Values of density and volume per atom are given for 10 crystals of space group I4/mmm that contain antimony. They were obtained from PBE calculations run in VASP 6.6.1. The mean atomic mass is fixed by the formula and does not depend on the calculations.

```
crystal   density (g/cm³)  volume per atom (Å³)  mean atomic mass (u)
In3Sb2As              5.8                  31.5                110.48
InSb                  6.6                  29.9                118.29
GaSb4                 6.6                  28.0                111.35
InSb3                 7.1                  28.0                120.03
Sb2Se3                5.7                  27.8                 96.09
AlB2Sb3               4.2                  27.5                 68.98
Ho2Sb2N               7.9                  24.7                117.48
Ta4Sb                11.8                  23.8                169.11
Sb3O                  7.1                  22.3                 95.32
SbO4                  4.5                  13.7                 37.15
```

Crystals with a higher density tend to have a higher mean atomic mass. Counter to this, Sb3O combines a higher density than In3Sb2As (7.1 g/cm³ against 5.8 g/cm³) with a lower mean atomic mass (95.32 u against 110.48 u). Although its atoms are heavier, In3Sb2As is less dense than Sb3O. The reason is the volume per atom, which is 31.5 Å³ for In3Sb2As and 22.3 Å³ for Sb3O. Extremes of density: maximum 11.8 g/cm³ (Ta4Sb), minimum 4.2 g/cm³ (AlB2Sb3).